**Elemental crystals: estimated Vickers hardness, elastic constant C33 and Poisson's ratio**

Below are 6 elemental crystals. For each, the table gives estimated Vickers hardness, elastic constant C33 and Poisson's ratio, calculated with PET-OMAD-S in UPET 0.3.1.

| crystal | structure | estimated Vickers hardness (GPa) | C33 (GPa) | Poisson's ratio |
|---|---|---|---|---|
| Sn | R-3 | 3.00 | 64.5 | 0.28 |
| Ge | I4/mmm | 4.30 | 113.8 | 0.29 |
| Si | I4/mmm | 5.37 | 172.4 | 0.31 |
| Ge | R-3 | 5.55 | 92.9 | 0.24 |
| Si | R-3 | 6.28 | 166.0 | 0.28 |
| C | I4/mmm | 62.98 | 1188.6 | 0.11 |

C has the highest elastic constant C33 in the table, at 1188.6 GPa. Sn has the lowest elastic constant C33, at 64.5 GPa. Crystals with a higher elastic constant C33 mostly have a higher estimated Vickers hardness as well. The trend is not strict. One exception is Ge (I4/mmm) compared with Ge (R-3). The elastic constant C33 of Ge (I4/mmm) is higher (113.8 GPa against 92.9 GPa). Its estimated Vickers hardness, 4.30 GPa, is still lower than the 5.55 GPa of Ge (R-3).